### Calculated maximum atomic spin moments for crystals of three elements

Calculations with LDA in SIESTA 5.4.2 give the maximum atomic spin moments of the 12 crystals of three elements shown in the table. All structures had been relaxed with PBEsol before these calculations were made. Note on the columns: the mean atomic mass is obtained from the formula, not from the calculations.

```
crystal    structure  max. spin moment of an atom (μB)  mean atomic mass (u)
Fe3NiB4         Imm2                               1.3                 33.68
Co2Ni2Cu        R-3m                               1.5                 59.76
TaVO4         I4_1md                               1.7                 49.31
Fe2Ni9Pt        Cmmm                               2.7                 69.58
TaVO4        P-42_1m                               1.7                 49.31
YCo3Ir2       P6/mmm                               1.1                108.36
FeRh2Se4         P-1                               1.6                 82.51
RuWO5           I4mm                               0.0                 52.13
Fe4Ni7Pt5      P-4m2                               2.9                100.60
MnCo2Pd5        Cmmm                               3.7                 88.11
Co3Ni4Sn4       P3m1                               0.0                 80.58
V3MoSe8         C2/m                               1.1                 73.38
```

No clear trend connects the mean atomic mass with the maximum atomic spin moment for these crystals.